Films with (010) faces and their calculated minimum direct gap and electron affinity

We consider 11 films with (010) faces. Their minimum direct gap and electron affinity were calculated at the r2SCAN+rVV10 level with VASP 6.6.1 and are listed in the table. The calculations start from structures that had been relaxed with PBEsol.

| crystal | crystal structure | film | minimum direct gap (eV) | electron affinity (eV) |
|---|---|---|---|---|
| In2IBr(010) | Amm2 | 9.3 Å | 1.6 | 3.50 |
| Ge3TeSeS(010) | Cm | 4.0 Å | 1.3 | 3.92 |
| Al3InBi3As(010) | Cm | 11.1 Å | 0.9 | 4.11 |
| CoAs2(010) | P2_1/c | 5.8 Å | 0.6 | 4.75 |
| ZrHfO4(010) | P2_1/m | 7.1 Å | 4.1 | 2.11 |
| CaMgSi(010) | – | 9 Å, Mg at the surface | 0.6 | 2.98 |
| AlGaInN3(010) | Cm | 14.7 Å | 1.6 | 3.83 |
| LiHC2O2(010) | P-1 | 9.4 Å | 3.4 | 3.23 |
| Ge4SnTe5(010) | Cm | 6.3 Å | 0.5 | 4.32 |
| Cu2SnS3(010) | Cc | 11.4 Å | 0.3 | 4.81 |
| ScTaO4(010) | P2/c | 11.4 Å | 4.5 | 2.88 |

The electron affinity and the minimum direct gap broadly move in opposite directions: a larger electron affinity usually goes with a smaller minimum direct gap. An example that departs from the trend is AlGaInN3(010). Its electron affinity of 3.83 eV lies above the 2.98 eV of CaMgSi(010), yet its minimum direct gap is larger: 1.6 eV against 0.6 eV.

The minimum direct gap ranges from 0.3 eV for Cu2SnS3(010) to 4.5 eV for ScTaO4(010). The 3 crystals that contain oxygen have a mean minimum direct gap of 4.0 eV, the others one of 0.9 eV.